## Calculated substitution energy, change in volume per atom and distance to the site's neighbours for copper-doped crystals

Listed are 18 copper-doped crystals with their substitution energy, change in volume per atom and distance to the site's neighbours, as calculated with r2SCAN in the unnamed plane-wave code.

```
crystal     crystal structure                                                              defect  substitution energy (eV)  change in volume (%)  mean distance to neighbours (Å)
TiAg                   P4/nmm                                          Cu-doped, cell of 32 atoms                      0.22                -0.960                            2.868
Ag                        fcc                                          Cu-doped, cell of 27 atoms                      0.42                -1.124                            2.857
Co3IrSi4                   R3                                          Cu-doped, cell of 32 atoms                      1.59                -0.766                            2.553
In2Ag                  I4/mcm                                          Cu-doped, cell of 24 atoms                      0.14                -1.596                            2.853
Cd6Se5S                    R3                                          Cu-doped, cell of 24 atoms                      1.82                -2.871                            2.408
MgZn5Te3S3                 Pm                                          Cu-doped, cell of 24 atoms                      1.09                -1.321                            2.478
AlPt                    P2_13                                          Cu-doped, cell of 32 atoms                      1.41                -0.366                            2.628
AlRu                CsCl type                                          Cu-doped, cell of 32 atoms                      2.39                -0.317                            2.556
ScZnAlO4                  R3m  Cu-doped, −3% biaxial strain in the (0001) plane, cell of 28 atoms                      2.62                 0.206                            1.953
CdSe                rock salt                                          Cu-doped, cell of 32 atoms                      1.62                -0.706                            2.715
CdTe                 wurtzite                                          Cu-doped, cell of 36 atoms                      1.54                -1.941                            2.604
La2GaIn                P4/mmm                                          Cu-doped, cell of 32 atoms                      1.08                -0.375                            3.227
ZnCdTeSe                   Cm                                          Cu-doped, cell of 24 atoms                      1.29                -1.412                            2.534
MgGeP2                  I-42d                                          Cu-doped, cell of 40 atoms                      1.84                -1.630                            2.331
Sn3PbTe4                 Cmmm                                          Cu-doped, cell of 32 atoms                      0.73                -0.377                            3.073
WSi2                   P6_222                                          Cu-doped, cell of 27 atoms                      0.01                 0.220                            2.599
Cr3Rh                   Pm-3n                                          Cu-doped, cell of 32 atoms                      0.53                -0.772                            2.502
CoPdO2                   R-3m                                          Cu-doped, cell of 28 atoms                      0.05                -0.668                            1.919
```

No clear link between the change in volume per atom and the distance to the site's neighbours appears here. The change in volume per atom is largest for Cu-doped WSi2, at 0.220 %, and smallest for Cu-doped Cd6Se5S, at -2.871 %. Separating the 4 crystals that contain cadmium gives a mean change in volume per atom of -1.732 % for them and -0.703 % for the rest.

Energies are given for neutral defects, referenced to the pure elements as the source and sink of atoms.